Table of distance to the site's neighbours, substitution energy and change in volume per atom for 7 point defects in crystals that contain aluminium. The calculations were done in UPET with PET-OMAD-S.

```
crystal	crystal structure	defect	mean distance to neighbours (Å)	substitution energy (eV)	change in volume (%)
TiTaAl4	Amm2	Zn-doped, cell of 36 atoms	2.7861	0.0	-0.290
TaNbAl12Mo2	Pmmm	V-doped, cell of 32 atoms	2.7524	-0.1	-0.320
Mg16ScAl12	I-43m	Ag-doped, cell of 29 atoms	3.2513	0.1	-0.876
MgAl2	I4_1/amd	In-doped, +1.5% biaxial strain in the (001) plane, cell of 24 atoms	2.8413	0.2	1.589
Al	P6_3/mmc	B-doped, +2% biaxial strain in the (0001) plane, cell of 36 atoms	2.9549	1.8	0.120
Al3GaInAs5	R3m	Ge-doped, cell of 40 atoms	2.4950	1.1	0.190
Al3In4Sb7	Cm	Bi-doped, cell of 42 atoms	2.8581	0.3	0.390
```

The distance to the site's neighbours of Ag-doped Mg16ScAl12 is largest in the table at 3.2513 Å, while that of Ge-doped Al3GaInAs5 is smallest at 2.4950 Å. Knowing the substitution energy here doesn't tell you much about the distance to the site's neighbours.

The defect energies listed are for neutral defects, with the pure elements as the source and sink of atoms.